**Change in volume per atom and maximum gap near the Fermi level for a set of point defects in crystals that contain sulfur**

Calculations with rVV10, carried out in the unnamed code, provide the change in volume per atom and maximum gap near the Fermi level of the 15 point defects in crystals that contain sulfur listed in the table below.

| crystal | crystal structure | defect | change in volume (%) | max. gap near the Fermi level (eV) |
|---|---|---|---|---|
| GeS | Pnma | Sn-doped, cell of 32 atoms | 1.16 | 1.309 |
| As2S3 | P2_1/c | 4.17% Br | -0.15 | 1.078 |
| HfS2 | CdI2 type | Mg-doped, cell of 27 atoms | -1.67 | 1.065 |
| SiS2 | CdI2 type | Sn-doped, cell of 72 atoms | 1.67 | 0.837 |
| SnS2 | P6_3mc | Be-doped, cell of 24 atoms | 0.38 | 0.776 |
| WMo3S8 | P-6m2 | O-doped, cell of 36 atoms | -1.18 | 0.741 |
| GaS | R-3m | Bi-doped, cell of 52 atoms | 2.10 | 0.712 |
| W3MoS8 | P-6m2 | V-doped, cell of 48 atoms | -0.47 | 0.673 |
| Ge2SeS | Pm | 25% As | -1.34 | 0.601 |
| MoS2 | P6_3/mmc | V-doped, cell of 24 atoms | -0.93 | 0.548 |
| WMoSe2S2 | Pm | 25% Re | -0.31 | 0.527 |
| Sb2S3 | Pnma | Au-doped, cell of 40 atoms | -0.02 | 0.464 |
| MoSeS | P-6m2 | 12.5% P | -0.50 | 0.439 |
| GeSb4Te6S | P-3m1 | Hf-doped, cell of 36 atoms | 0.26 | 0.401 |
| WMoS4 | P-3m1 | Nb-doped, cell of 36 atoms | 0.44 | 0.328 |

Within this table, the maximum gap near the Fermi level and the change in volume per atom show no clear relation to each other. Separating the 6 crystals that contain molybdenum from the remainder gives mean values of the maximum gap near the Fermi level of 0.543 eV and 0.805 eV, respectively.